### Calculated bulk modulus and elastic constant C44 for crystals of four elements

The table lists the bulk modulus and elastic constant C44 of 14 crystals of four elements. I calculated all values with PBEsol in VASP 6.6.1.

\begin{tabular}{lrrr}
\hline
crystal & structure & bulk modulus (GPa) & C44 (GPa) \\
\hline
HfWCN & P3m1 & 314.7 & 167 \\
TaAlNiRu & P4mm & 210.6 & 91 \\
Hf2CoAuSn2 & R3m & 138.6 & 73 \\
Mg2TiSnO6 & R3 & 159.9 & 73 \\
AlB4As2P3 & R3m & 127.9 & 73 \\
NaLaSn2O6 & P4/mmm & 159.3 & 63 \\
SrSnB2O6 & R-3 & 114.0 & 42 \\
Al4Ga2As5P & P3m1 & 73.7 & 33 \\
Zn2HgTe2Se & I-4m2 & 51.2 & 28 \\
Zn6TeSe3S2 & P3m1 & 65.6 & 25 \\
In3AuSb2Te2 & P-4m2 & 46.0 & 23 \\
KAlC2O6 & R-3 & 65.1 & 21 \\
MgZn2Cd3S6 & P3m1 & 65.0 & 17 \\
K2InAgCl6 & Fm-3m & 33.3 & 6 \\
\hline
\end{tabular}

- Crystals with a higher elastic constant C44 mostly have a higher bulk modulus as well.
- An exception to this is AlB4As2P3. Its elastic constant C44 (73 GPa) is higher than that of NaLaSn2O6 (63 GPa), yet its bulk modulus (127.9 GPa) is lower than the 159.3 GPa of NaLaSn2O6.
- Comparing Zn2HgTe2Se with KAlC2O6 gives another exception, since for Zn2HgTe2Se a higher elastic constant C44 (28 GPa against 21 GPa) comes together with a bulk modulus that is lower (51.2 GPa against 65.1 GPa).
- I split the table into the 3 crystals that contain tellurium and the others. The mean bulk modulus is 54.3 GPa in the first group and 132.9 GPa in the second.
- The bulk modulus is highest for HfWCN (314.7 GPa) and lowest for K2InAgCl6 (33.3 GPa).